Collected below are the lattice parameters a of 13 crystals of space group I4_1/amd that contain oxygen, obtained from PBE+U calculations carried out with VASP. Strictly speaking, the mean atomic mass is not an outcome of the calculations but a consequence of the composition given by the formula.

| crystal | mean atomic mass (u) | a (Å) |
|---|---|---|
| Ni2PO5 | 29 | 5.36 |
| Cd2Co2OF6 | 43 | 7.43 |
| Fe2Tc2O7 | 38 | 7.12 |
| Ta2Fe2O7 | 53 | 7.31 |
| Mn2Tc2O7 | 38 | 7.13 |
| Ni2SbO5 | 40 | 5.78 |
| Fe2Cu2O3 | 41 | 6.09 |
| Ni2AsO5 | 34 | 5.57 |
| V2InO4 | 40 | 6.15 |
| VAl2O5 | 23 | 5.37 |
| V2Hg2OF6 | 58 | 7.72 |
| ZnCr2O4 | 33 | 6.00 |
| Nb2Ni2O7 | 38 | 7.26 |

Within this set, V2Hg2OF6 shows the largest lattice parameter a and Ni2PO5 the smallest. A larger lattice parameter a generally goes along with a higher mean atomic mass in this table.

Counter to this trend, the lattice parameter a of Nb2Ni2O7 (7.26 Å) is larger than that of Fe2Cu2O3 (6.09 Å), and yet the mean atomic mass of Nb2Ni2O7 (38 u) is lower than that of Fe2Cu2O3 (41 u). Along Ni2PO5 5.36 Å, Ni2AsO5 5.57 Å, Ni2SbO5 5.78 Å, where only one element changes as one goes down its group, the lattice parameter a grows from each member to the next.